Band gaps for a set of crystals that contain oxygen

Listed below are the calculated band gaps of 10 crystals that contain oxygen. The calculations were done with r2SCAN+rVV10 in the unnamed code. Before these calculations, the structures were relaxed with a different method, PBEsol. The column with the mean atomic mass contains no calculated values. These follow from the formula of each crystal.

```
crystal,structure,band gap (eV),mean atomic mass (u)
BaHfTi2O6,P4/mmm,0.00,51
KLaTaInO6,P4mm,1.99,57
LiNbO3,P2_1/c,3.83,30
MnFeC2O6,R-3,0.00,23
Cr2FeO4,spinel,0.00,32
SiGeN2O,P2_1,4.31,29
BiFeO3,R3m,0.00,63
La3YO6,P3m1,4.28,60
Ru2SnPbO6,P4/mmm,0.00,62
HfO2,Pca2_1,4.95,70
```

For the 3 crystals that contain iron, the mean band gap comes to 0.00 eV. The other crystals give a mean of 2.77 eV. In this table, the mean atomic mass and the band gap show no clear relation to each other. These calculations say nothing about whether each crystal can be made. Some of them exist only on paper so far.